For 10 crystals that contain gallium, the table gives minimum direct gaps. Everything in it was computed with PBEsol in Quantum ESPRESSO 7.5. The structures themselves come from an earlier relaxation with LDA, not with the method used here. The mean atomic mass isn't a calculated result. It follows directly from the formula.

```
crystal            mean atomic mass (u)  minimum direct gap (eV)
GaCuSe2 (I-42d)                    72.8                    0.229
AlGa3Sb4 (R3m)                     90.4                    0.294
Sc3GaIn2N6 (C2/m)                  43.2                    0.830
GaBSbAs (R3m)                      69.3                    0.843
ZnGa2Se2S2 (Cmm2)                  61.0                    1.421
Al3GaAsP3 (R3m)                    39.8                    1.723
Ga2O3 (C2/m)                       37.5                    2.503
Ga3InO6 (R3)                       42.0                    2.520
ScGaN2 (R-3m)                      35.7                    2.848
GaAlN2 (P3m1)                      31.2                    2.984
```

The largest minimum direct gap here belongs to GaAlN2, at 2.984 eV. The smallest minimum direct gap belongs to GaCuSe2, at 0.229 eV. Broadly, the crystals with a larger minimum direct gap are the ones with a lower mean atomic mass, though there are exceptions.

AlGa3Sb4 doesn't fit that tendency. Its minimum direct gap is larger than that of GaCuSe2 (0.294 eV against 0.229 eV), yet its mean atomic mass is higher (90.4 u against 72.8 u). A similar minimum direct gap doesn't mean a similar mean atomic mass here. Sc3GaIn2N6 and GaBSbAs have 0.830 eV and 0.843 eV, but 43.2 u and 69.3 u.